**Sulfur-doped crystals that contain nitrogen: substitution energy, distance to the site's neighbours and change in volume per atom**

The table lists the substitution energy, distance to the site's neighbours and change in volume per atom of 10 sulfur-doped crystals that contain nitrogen, calculated with SevenNet-0 in SevenNet.

| crystal | crystal structure | defect | substitution energy (eV) | mean distance to neighbours (Å) | change in volume (%) |
|---|---|---|---|---|---|
| Sn3N4 | P6_3/m | S-doped, cell of 28 atoms | -0.40 | 2.633 | -1.7 |
| Sc2GaIn2N5 | Cm | S-doped, cell of 30 atoms | 0.60 | 2.549 | 6.0 |
| ScInN2 | P2/m | S-doped, cell of 24 atoms | 1.23 | 2.530 | 5.5 |
| GaIn5N6 | Pmm2 | S-doped, cell of 24 atoms | -0.42 | 2.521 | 3.9 |
| ZnSnN2 | R3m | S-doped, cell of 28 atoms | 0.08 | 2.455 | 4.0 |
| YSc2AlN4 | Pmmm | S-doped, cell of 32 atoms | 0.82 | 2.445 | 3.0 |
| ZrHf3N4 | Pm-3m | S-doped, cell of 32 atoms | 2.24 | 2.434 | 2.6 |
| Hf8CN4 | R-3m | S-doped, cell of 26 atoms | 1.80 | 2.419 | 2.8 |
| Al2InN3 | Cm | S-doped, cell of 36 atoms | 1.66 | 2.312 | 3.1 |
| Si5GeN8 | Pm | S-doped, cell of 28 atoms | 3.13 | 2.140 | 4.1 |

At the top of the range of substitution energy is S-doped Si5GeN8 with 3.13 eV. At the bottom is S-doped GaIn5N6 with -0.42 eV. A higher substitution energy mostly goes with a smaller distance to the site's neighbours in this table. Against this tendency, S-doped Sc2GaIn2N5 has a higher substitution energy than S-doped GaIn5N6 (0.60 eV against -0.42 eV) and still a larger distance to the site's neighbours (2.549 Å against 2.521 Å). Another case to look at is S-doped ScInN2 compared with S-doped ZnSnN2. Although S-doped ScInN2 has the higher substitution energy of the two, at 1.23 eV against 0.08 eV, its distance to the site's neighbours is larger: 2.530 Å for S-doped ScInN2, 2.455 Å for S-doped ZnSnN2.

Defect energies in this section assume neutral defects and atoms exchanged with the pure elements.